Worked example on crystals of three elements: maximum atomic spin moments

We calculated the maximum atomic spin moments for 14 crystals of three elements with optB88-vdW in VASP 6.6.1. The results are given in the table. Before these calculations, the crystal structures had been relaxed with r2SCAN. Unlike the other columns, the mean atomic mass was not calculated but taken from the chemical formula.

| crystal | structure | max. spin moment of an atom (μB) | mean atomic mass (u) |
|---|---|---|---|
| Mg2VO3 | Immm | 2.361 | 24.59 |
| TiVO4 | P2_12_12_1 | 0.958 | 27.13 |
| Ca2RuO4 | Cmce | 0.979 | 35.03 |
| Ca2RhO4 | Cmce | 0.474 | 35.29 |
| NiSb2O6 | P-31m | 1.626 | 44.25 |
| SrRuO3 | I4/mcm | 1.217 | 47.34 |
| Ca2OsO4 | Cmce | 0.621 | 47.77 |
| LaFeO3 | R-3c | 2.881 | 48.55 |
| V6AlSn | Pm-3 | 0.249 | 56.42 |
| Hf3VO8 | P-4m2 | 1.040 | 59.53 |
| NbV3Se8 | C2/m | 1.474 | 73.12 |
| MnCu2Sn | Cmcm | 3.365 | 75.19 |
| Al2Ni3Pt3 | Fmmm | 0.358 | 101.91 |
| InFe2Pb | Imm2 | 2.127 | 108.43 |

Sorting the crystals by maximum atomic spin moment left their mean atomic mass values in no recognisable order.